## Lattice parameter a, elastic constant C13 and shear modulus for a set of crystals of space group P3m1 that contain arsenic

Using UPET 0.3.1 with PET-MAD-S 1.6+D3(BJ), lattice parameter a, elastic constant C13 and shear modulus were computed for 8 crystals of space group P3m1 that contain arsenic, and these values make up the table below.

| crystal | a (Å) | C13 (GPa) | shear modulus (GPa) |
|---|---|---|---|
| GaInAsN | 3.7433 | 64.5 | 40 |
| Ga6As5P | 3.9474 | 27.6 | 43 |
| Al6As5P | 3.9651 | 33.1 | 41 |
| AlGa2As3 | 3.9925 | 32.4 | 41 |
| AlGa4InAs6 | 4.0273 | 29.5 | 37 |
| Al4GaInAs6 | 4.0326 | 32.1 | 37 |
| In6As5P | 4.2576 | 33.4 | 27 |
| In3SbAsP | 4.3338 | 33.6 | 24 |

The lattice parameter a ranges from 3.7433 Å for GaInAsN up to 4.3338 Å for In3SbAsP. As a rule, though not without exceptions, a larger lattice parameter a goes with a lower shear modulus in this table. Al6As5P runs against this trend. Its lattice parameter a is larger than that of GaInAsN (3.9651 Å against 3.7433 Å), yet its shear modulus is higher (41 GPa against 40 GPa). Consider the series Al6As5P 3.9651 Å, Ga6As5P 3.9474 Å, In6As5P 4.2576 Å. One element moves down its group at each step, yet the lattice parameter a does not change in one direction throughout. If only the 5 crystals that contain gallium are taken, the mean lattice parameter a is 3.9486 Å. Without them it is 4.1855 Å.